### Crystals that contain aluminium and their minimum direct gap and mean nearest-neighbour distance

We look at the minimum direct gap and mean nearest-neighbour distance of 11 crystals that contain aluminium. The numbers are calculated, not measured. The method is PBEsol, and the program is VASP.

```
crystal              minimum direct gap (eV)  mean nearest-neighbour distance (Å)
HfAl2PbO6 (I-42m)                        3.3                                 1.99
Al3InAs3N (Cm)                           0.5                                 2.16
Al4Bi2SbP (Pmm2)                         0.2                                 2.60
Al3Ga3InSb7 (Cm)                         0.5                                 2.66
Y2Al3Ga3N8 (Pm)                          2.5                                 1.95
YSc2Al3N6 (P3m1)                         1.3                                 2.15
AlIn2N3 (P6_3mc)                         0.4                                 2.02
Al3Ga4BiAs6 (I-4m2)                      0.3                                 2.48
AlGa7As8 (P3m1)                          0.5                                 2.45
La2AlBiO6 (I4/m)                         2.5                                 2.05
Sc2Al2InN5 (I4/mmm)                      0.7                                 2.03
```

The mean nearest-neighbour distance and the minimum direct gap tend to move in opposite directions. A larger mean nearest-neighbour distance mostly comes with a smaller minimum direct gap. An exception appears with YSc2Al3N6 and AlIn2N3. Of the two, YSc2Al3N6 has the larger mean nearest-neighbour distance: 2.15 Å versus 2.02 Å. Its minimum direct gap, however, is larger: 1.3 eV versus 0.4 eV. HfAl2PbO6 has the largest minimum direct gap here, 3.3 eV. Al4Bi2SbP has the smallest, 0.2 eV. For La2AlBiO6 and Sc2Al2InN5, the mean nearest-neighbour distance nearly matches, at 2.05 Å and 2.03 Å. The minimum direct gap clearly does not, at 2.5 eV and 0.7 eV.